Results for crystals that contain sulfur: band gaps

Listed are 8 crystals that contain sulfur with their band gaps, as calculated in VASP with mBJ. Before these calculations, the structures had been relaxed with PBE. The mean atomic mass was not calculated but followed from the formula.

| crystal | mean atomic mass (u) | band gap (eV) |
|---|---|---|
| Mg3Al2S6 (Pnnm) | 29.02 | 4.76 |
| CdZnS2 (R3m) | 60.48 | 2.82 |
| Al3GaS6 (R3) | 34.30 | 2.78 |
| Zn5Cd2SeS6 (R3m) | 58.79 | 2.08 |
| Sn4SeS7 (R3m) | 64.85 | 1.75 |
| AlGaCu2S4 (I-4) | 44.00 | 1.71 |
| Pb4SeS3 (I4/mmm) | 125.49 | 1.09 |
| SnPb2SeS2 (I4mm) | 112.70 | 1.03 |

The largest band gap was found for Mg3Al2S6, at 4.76 eV. The smallest band gap was that of SnPb2SeS2, at 1.03 eV. In most pairs of crystals, the one with the higher mean atomic mass had the smaller band gap. Against this tendency, CdZnS2 had a higher mean atomic mass than AlGaCu2S4 (60.48 u and 44.00 u) but a larger band gap (2.82 eV and 1.71 eV). Crystals that contain selenium, 4 in all, averaged 1.49 eV in band gap, against 3.02 eV for the remaining ones.